# Mean nearest-neighbour distance, transverse speed of sound and elastic constant C44 of crystals that contain yttrium

For 14 crystals that contain yttrium, the mean nearest-neighbour distance, transverse speed of sound and elastic constant C44 shown below come from calculations with PET-OMat-S, run in UPET.

```
crystal             mean nearest-neighbour distance (Å)  transverse speed of sound (km/s)  C44 (GPa)
YBi (rock salt)                                  3.1701                              1.84      16.15
YAg (CsCl type)                                  3.1561                              2.04      30.70
Y2BiSb (R-3m)                                    3.1230                              2.04      42.58
YNbPd (I4mm)                                     2.8901                              2.21      43.84
Y2Ga8Cu (P4/mmm)                                 2.7889                              2.27      35.99
YGa2 (P6/mmm)                                    2.6853                              2.86      55.72
YRhAs (I4_1md)                                   2.6358                              1.91      33.78
YAuS2 (P3m1)                                     2.5724                              1.38      12.08
Y2NiSi3 (P-6m2)                                  2.5536                              3.04      61.00
YClO (P4/nmm)                                    2.5329                              2.57      22.19
YInN2 (P-3m1)                                    2.3994                              3.67      84.40
Lu5Y2GaN8 (P4/mmm)                               2.3211                              3.60     124.29
Y4TaN5 (I4)                                      2.2389                              3.98     112.38
YAl2InN4 (P-42m)                                 2.0142                              3.50      64.10
```

Where the transverse speed of sound is higher, the elastic constant C44 is mostly higher too. YClO and Y2BiSb go against this tendency. YClO has the higher transverse speed of sound (2.57 km/s against 2.04 km/s), yet its elastic constant C44 is lower than that of Y2BiSb: 22.19 GPa compared with 42.58 GPa. Y4TaN5 tops the list for transverse speed of sound with 3.98 km/s, while YAuS2 comes last with 1.38 km/s.